Using VASP with PBE+U, we computed the maximum atomic spin moment, formation energy and band gap on the k-point mesh of 12 crystals of space group P2_1/c that contain oxygen. The table gives the values. Gaps under 0.1 eV are given as zero.

<table>
<tr><th>crystal</th><th>max. spin moment of an atom (μB)</th><th>formation energy (eV/atom)</th><th>gap on the k-point mesh (eV)</th></tr>
<tr><td>Ca2NiIrO6</td><td>1.8</td><td>-2.135</td><td>0.29</td></tr>
<tr><td>Li2MnS2O8</td><td>4.7</td><td>-2.202</td><td>5.00</td></tr>
<tr><td>Ti2MnAs2O10</td><td>4.6</td><td>-2.477</td><td>2.30</td></tr>
<tr><td>Ca2FeOsO6</td><td>4.2</td><td>-2.372</td><td>0.48</td></tr>
<tr><td>Rb4Ni2O5</td><td>2.0</td><td>-1.252</td><td>1.69</td></tr>
<tr><td>VCuSb2O6</td><td>0.0</td><td>-1.718</td><td>0.92</td></tr>
<tr><td>MnFeBi2O6</td><td>4.2</td><td>-1.725</td><td>0.74</td></tr>
<tr><td>CoRu2P2O10</td><td>2.7</td><td>-1.963</td><td>0.00</td></tr>
<tr><td>Rb2KNiO3</td><td>2.0</td><td>-1.329</td><td>1.80</td></tr>
<tr><td>Ca2MnRuO6</td><td>3.8</td><td>-2.430</td><td>0.00</td></tr>
<tr><td>Cs4K2Mn2O7</td><td>3.1</td><td>-1.719</td><td>0.00</td></tr>
<tr><td>Cr2Cu2Bi2O9</td><td>2.0</td><td>-1.523</td><td>0.55</td></tr>
</table>

Of the crystals in the table, Rb4Ni2O5 had the highest formation energy (-1.252 eV/atom) and Ti2MnAs2O10 the lowest formation energy (-2.477 eV/atom). On the whole, the formation energy tended to be lower where the maximum atomic spin moment was larger. The trend did not hold for Rb4Ni2O5 and VCuSb2O6: Rb4Ni2O5 had the larger maximum atomic spin moment (2.0 μB, against 0.0 μB for VCuSb2O6), but its formation energy, -1.252 eV/atom, was higher than that of VCuSb2O6, -1.718 eV/atom. Another case that did not fit was Cs4K2Mn2O7 compared with Ca2NiIrO6. With 3.1 μB, Cs4K2Mn2O7 had the larger maximum atomic spin moment of the two (Ca2NiIrO6: 1.8 μB). Its formation energy, however, was higher, with -1.719 eV/atom for Cs4K2Mn2O7 and -2.135 eV/atom for Ca2NiIrO6. We split the table into the 3 crystals that contain calcium and the rest. Their mean formation energies were -2.312 eV/atom and -1.768 eV/atom.